Results for point defects in crystals that contain tellurium: distance to the site's neighbours and maximum gap near the Fermi level

The table lists the distance to the site's neighbours and maximum gap near the Fermi level of 17 point defects in crystals that contain tellurium, calculated with PBEsol in VASP.

<table>
<tr><th>crystal</th><th>crystal structure</th><th>defect</th><th>mean distance to neighbours (Å)</th><th>max. gap near the Fermi level (eV)</th></tr>
<tr><td>ZnTe</td><td>P6_422</td><td>Bi-doped, cell of 24 atoms</td><td>2.66</td><td>0.2</td></tr>
<tr><td>Cd2TeSe</td><td>P-4m2</td><td>12.5% Sb</td><td>2.75</td><td>0.2</td></tr>
<tr><td>ZnCdTe2</td><td>P3m1</td><td>Tl-doped, cell of 36 atoms</td><td>2.95</td><td>0.4</td></tr>
<tr><td>MgZn5Te3S3</td><td>P3m1</td><td>Se-doped, cell of 36 atoms</td><td>2.51</td><td>0.5</td></tr>
<tr><td>Ga2HgTe4</td><td>I-4</td><td>Ge-doped, cell of 35 atoms</td><td>2.70</td><td>0.5</td></tr>
<tr><td>InTe</td><td>–</td><td>25% Pb, sheet</td><td>3.00</td><td>0.5</td></tr>
<tr><td>Zn6TeSe3S2</td><td>Pm</td><td>Cl-doped, cell of 24 atoms</td><td>2.58</td><td>0.5</td></tr>
<tr><td>BiSbTe3</td><td>–</td><td>Mg-doped, sheet, cell of 30 atoms</td><td>2.94</td><td>0.6</td></tr>
<tr><td>AlInTeC</td><td>R3m</td><td>14.3% As</td><td>2.43</td><td>0.6</td></tr>
<tr><td>CdTe</td><td>zinc blende</td><td>12.5% Nb</td><td>2.73</td><td>0.6</td></tr>
<tr><td>Pb2TeSe</td><td>R-3m</td><td>Cd-doped, cell of 28 atoms</td><td>2.98</td><td>0.6</td></tr>
<tr><td>BiSbTe2S</td><td>–</td><td>25% As, sheet</td><td>2.72</td><td>0.7</td></tr>
<tr><td>ZnCd2Te3</td><td>Imm2</td><td>16.7% As</td><td>2.50</td><td>0.7</td></tr>
<tr><td>Zn2TeS</td><td>R3m</td><td>7.14% Ga</td><td>2.62</td><td>0.8</td></tr>
<tr><td>Zn4TeSe2S</td><td>Pmm2</td><td>I-doped, cell of 32 atoms</td><td>2.78</td><td>1.0</td></tr>
<tr><td>WTe2</td><td>–</td><td>8.33% Ta, sheet</td><td>2.76</td><td>1.1</td></tr>
<tr><td>MgTe</td><td>wurtzite</td><td>5.56% Li</td><td>2.73</td><td>2.4</td></tr>
</table>

The distance to the site's neighbours does not follow the maximum gap near the Fermi level in any clear way. InTe with 25% Pb marks the upper end of the distance to the site's neighbours range with 3.00 Å, and AlInTeC with 14.3% As the lower end with 2.43 Å.